Below are work function, surface energy and net spin moment per atom of 7 films with (010) faces. None of the values is measured. They were computed in VASP with PBEsol.

```
crystal         crystal structure    film  work function (eV)  surface energy (J/m²)  net moment per atom (μB)
Co2Pd4Si3(010)               Amm2  20.6 Å               4.868                    2.2                     0.103
TiVSi2(010)                  Cmmm   6.3 Å               3.910                    1.5                     0.124
NbMn(010)                    Cmmm  11.1 Å               4.516                    2.2                     0.379
Ni3Pd(010)                 P2_1/m   7.2 Å               5.040                    2.3                     0.606
Mn3As2(010)                  C2/m   6.9 Å               4.476                    1.4                     1.335
FeCo(010)                    Cmmm  15.9 Å               5.026                    2.6                     2.178
MnFeCo2(010)                 Imm2   8.0 Å               4.787                    2.6                     2.278
```

Ni3Pd(010) has the largest work function in the table: 5.040 eV. TiVSi2(010) has the smallest: 3.910 eV. The trend is positive. A larger work function usually comes with a higher surface energy. Compare Ni3Pd(010) with MnFeCo2(010). The work function of Ni3Pd(010) is larger, at 5.040 eV against 4.787 eV. The surface energy of Ni3Pd(010) is lower, at 2.3 J/m² against 2.6 J/m². This breaks the trend. NbMn(010) and Mn3As2(010) have nearly the same work function: 4.516 eV and 4.476 eV. Their surface energies differ clearly: 2.2 J/m² and 1.4 J/m². Of the crystals listed, 3 contain cobalt. On average, their work function is 4.894 eV. For the others it is 4.486 eV.